## Transverse speed of sound, elastic constant C12, elastic constant C44 and minimum optical phonon frequency of crystals that contain carbon

The table lists transverse speed of sound, elastic constant C12, elastic constant C44 and minimum optical phonon frequency for 14 crystals that contain carbon. All values were calculated with SevenNet-l3i5 in SevenNet.

```
crystal    structure  transverse speed of sound (km/s)  C12 (GPa)  C44 (GPa)  min. optical phonon at Γ (cm⁻¹)
Nb2VCN2         I4mm                               4.0      232.9         69                           101.76
GaW3C          Pm-3m                               1.8      172.3         32                           -55.94
ZrHfCN          P3m1                               3.5      154.7         99                           152.40
SiC         wurtzite                               6.2      152.7        104                           236.43
Si7SnC8         P3m1                               5.5      151.0         99                            70.42
Hf2TaC3        P-3m1                               3.6      147.5        185                            84.82
NbSi7C8         P3m1                               5.3      139.6         72                            64.06
HfSi4C5          I-4                               4.2      132.5        124                           154.48
Hf4VC5          R-3m                               3.8      129.4        181                            79.15
HfSi7C8         P3m1                               4.4      124.0         45                            44.14
TiVSiC           R3m                               3.8      121.2         71                           186.99
Zr5AlSiC3        R3m                               3.8       91.9         91                            63.34
MgTaInC        P-6m2                               2.0       75.7         14                            30.06
MgScInC        P-6m2                               2.4       29.8         16                            36.03
```

The minimum optical phonon frequency ranges from -55.94 cm⁻¹ for GaW3C to 236.43 cm⁻¹ for SiC. In this table, a higher minimum optical phonon frequency tends to go with a higher elastic constant C44. The tendency has exceptions. Compare TiVSiC with Hf4VC5. The minimum optical phonon frequency is 186.99 cm⁻¹ for TiVSiC and 79.15 cm⁻¹ for Hf4VC5, so it is higher for TiVSiC. The elastic constant C44 is 71 GPa for TiVSiC and 181 GPa for Hf4VC5, which is lower for TiVSiC.

Read negative phonon frequencies as imaginary frequencies. Their presence shows that the structure is not stable in the form calculated.